We have now calculated the minimum direct gaps for 6 crystals that contain gold, using G0W0@PBE in ABINIT 10.8.3, and the results are collected in the table. Before these calculations, we relaxed all structures with r2SCAN. The mean atomic mass in the table follows from the formula alone, so no calculation was needed for it.

| crystal | structure | minimum direct gap (eV) | mean atomic mass (u) |
|---|---|---|---|
| NaAuH2S2 | Pm | 2.17 | 47.68 |
| LiAuH2S2 | Pm | 1.68 | 45.01 |
| CsAu3Te2 | P-3m1 | 2.98 | 163.17 |
| RbAuH2S2 | Pm | 2.51 | 58.10 |
| Au2S | Pn-3m | 2.57 | 142.00 |
| CsAu3Se2 | P-3m1 | 2.84 | 146.96 |

At the top end of the minimum direct gap column is CsAu3Te2 (2.98 eV), and at the bottom end is LiAuH2S2 (1.68 eV). Every crystal holds the same rank in minimum direct gap as in mean atomic mass. The 3 crystals that contain hydrogen have a mean minimum direct gap of 2.12 eV, compared with 2.80 eV for the rest.